The table below lists the electron affinity and minimum direct gap of 11 films that contain phosphorus, all calculated with LDA in SIESTA. Before these calculations, the crystal structures had been relaxed with PBEsol.

<table>
<tr><th>crystal</th><th>crystal structure</th><th>film</th><th>electron affinity (eV)</th><th>minimum direct gap (eV)</th></tr>
<tr><td>PtP2(001)</td><td>Pa-3</td><td>5.7 Å</td><td>5.17</td><td>0.485</td></tr>
<tr><td>Ge15P2N18(0001)</td><td>–</td><td>8 Å, P at the surface</td><td>4.98</td><td>0.957</td></tr>
<tr><td>SiGeP2(010)</td><td>Cm</td><td>6.9 Å</td><td>4.78</td><td>0.521</td></tr>
<tr><td>Al6SbAsP4(010)</td><td>Cm</td><td>17.9 Å</td><td>4.59</td><td>1.014</td></tr>
<tr><td>AlBPN(010)</td><td>Cm</td><td>7.7 Å</td><td>4.27</td><td>0.466</td></tr>
<tr><td>In5As3P2(11-20)</td><td>R3m</td><td>8.5 Å</td><td>4.12</td><td>1.056</td></tr>
<tr><td>AlGa4P5(11-20)</td><td>R3m</td><td>3.8 Å</td><td>3.83</td><td>2.053</td></tr>
<tr><td>InP(110)</td><td>zinc blende</td><td>4.2 Å</td><td>3.70</td><td>2.025</td></tr>
<tr><td>AlPO4(001)</td><td>P2_1</td><td>13.4 Å</td><td>3.48</td><td>4.608</td></tr>
<tr><td>Na2PS3(110)</td><td>C2/m</td><td>11.1 Å</td><td>2.08</td><td>3.097</td></tr>
<tr><td>CaLiP(10-10)</td><td>P-62m</td><td>12.0 Å</td><td>1.40</td><td>1.195</td></tr>
</table>

Looking at minimum direct gap alone, AlPO4(001) leads with 4.608 eV, and AlBPN(010) trails with 0.466 eV. By and large, the larger the minimum direct gap, the smaller the electron affinity. Ge15P2N18(0001) and AlBPN(010) go against this tendency. Ge15P2N18(0001) has the larger minimum direct gap (0.957 eV against 0.466 eV), yet its electron affinity is larger than that of AlBPN(010): 4.98 eV compared with 4.27 eV.